Worked example with crystals that contain hafnium: formation energy and volume per atom

In this example, GPAW 26.7.0 and LDA were used to calculate the formation energy and volume per atom for 13 crystals that contain hafnium, and the results are collected in the table below.

| crystal | structure | formation energy (eV/atom) | volume per atom (Å³) |
|---|---|---|---|
| Hf4Nb | P-3m1 | 0.098 | 20.3 |
| Hf3Ag3Sn2 | P4mm | -0.221 | 18.9 |
| Hf2TiC3 | P-3m1 | -0.945 | 11.3 |
| ZrHf3O8 | P-43m | -3.865 | 10.5 |
| HfInAu2 | Heusler | -0.488 | 18.3 |
| HfMoN2 | P4/mmm | -1.319 | 10.4 |
| Hf4AlGeC2 | P-6m2 | -0.826 | 15.6 |
| HfGe2SnO8 | Cmm2 | -2.424 | 10.6 |
| HfPtSi | Pnma | -1.158 | 15.5 |
| ZrHfO4 | I-4m2 | -3.823 | 13.6 |
| Hf2TiWO8 | Cmmm | -3.232 | 11.4 |
| HfTa2C3 | Immm | -0.830 | 11.1 |
| ZrHfCN | P3m1 | -1.444 | 11.8 |

- A quick scan shows that the formation energy ranges from -3.865 eV/atom for ZrHf3O8 up to 0.098 eV/atom for Hf4Nb.
- Next, compare formation energy and volume per atom. In this table, a higher formation energy usually goes along with a larger volume per atom.
- Exceptions do occur, such as HfMoN2 compared with ZrHfO4. With -1.319 eV/atom against -3.823 eV/atom, HfMoN2 has the higher formation energy, but its volume per atom (10.4 Å³) is smaller than that of ZrHfO4 (13.6 Å³).
- Even with almost the same formation energy, -0.826 eV/atom for Hf4AlGeC2 and -0.830 eV/atom for HfTa2C3, these two crystals differ clearly in volume per atom, at 15.6 Å³ and 11.1 Å³.